Using PBE in CP2K, we calculated the effective hole mass and band gap of 15 crystals that contain iodine, and the results are collected in the table below.

```
crystal	structure	hole mass (mₑ)	band gap (eV)
InI	CsCl type	0.279	1.09
Cd2As3I	C2/c	0.507	0.70
SrI2	fluorite	0.634	3.13
CsRb2Sn3I9	P-3m1	0.043	0.41
RbI	CsCl type	0.892	3.16
Cs4SnPb3I12	I4/m	0.208	1.26
Tl5ICl4	P4/mmm	0.823	2.21
Cs2SnICl5	I4mm	1.265	1.59
MgScS2I	I-4m2	1.022	1.93
CsPbIBr2	P4/mmm	0.156	1.46
Cs2Pb2I3Br3	Pmmm	0.150	1.37
CsPbI2Cl	P4/mmm	0.159	1.47
Cs4Sn3PbI12	I4/m	0.137	0.86
Li4AgI5	R-3m	0.883	2.65
Ba2SeI2	Ibam	1.816	2.53
```

The band gap spans the range from 0.41 eV for CsRb2Sn3I9 to 3.16 eV for RbI. A larger band gap tends to go with a larger effective hole mass in this table. The trend is not without exceptions. The band gap of SrI2 is larger than that of Cs2SnICl5, 3.13 eV compared with 1.59 eV, but the effective hole mass of SrI2 is smaller: 0.634 mₑ against 1.265 mₑ.

PBE generally underestimates band gaps compared with measured values.